Worked example: mean nearest-neighbour distance and density of crystals of space group I4_1md

The mean nearest-neighbour distance and density of 16 crystals of space group I4_1md appear in the table that follows. They come from calculations with SevenNet-l3i5, carried out in SevenNet 0.13.0. The mean atomic mass column is obtained from the formula alone, not from the computed results.

| crystal | mean nearest-neighbour distance (Å) | density (g/cm³) | mean atomic mass (u) |
|---|---|---|---|
| NbN | 2.23 | 8.02 | 53.46 |
| GeSnO4 | 1.93 | 6.30 | 42.56 |
| NbAs | 2.64 | 7.81 | 83.91 |
| AlIrO4 | 1.91 | 7.75 | 47.20 |
| HfGeO4 | 1.93 | 7.73 | 52.52 |
| Ba2S3 | 2.73 | 4.11 | 74.17 |
| NbVO4 | 1.99 | 4.93 | 34.64 |
| CrFeB2 | 1.96 | 6.49 | 32.37 |
| WP | 2.45 | 12.39 | 107.41 |
| HfTiO4 | 1.99 | 6.87 | 48.39 |
| HfSiO4 | 1.82 | 7.21 | 45.10 |
| HfSnO4 | 2.09 | 7.88 | 60.20 |
| TiSiO4 | 1.80 | 4.15 | 23.32 |
| YAlGe | 2.67 | 4.94 | 62.84 |
| HfVO4 | 1.96 | 7.02 | 48.90 |
| NdAlGe | 2.72 | 6.01 | 81.28 |

The mean nearest-neighbour distance is largest for Ba2S3 (2.73 Å) and smallest for TiSiO4 (1.80 Å). The mean nearest-neighbour distance and the mean atomic mass broadly rise together: the crystals with a larger mean nearest-neighbour distance are, for the most part, those with a higher mean atomic mass. Compare NbVO4 with HfGeO4: NbVO4 has the larger mean nearest-neighbour distance, 1.99 Å as against 1.93 Å, and yet its mean atomic mass (34.64 u) is lower than that of HfGeO4 (52.52 u).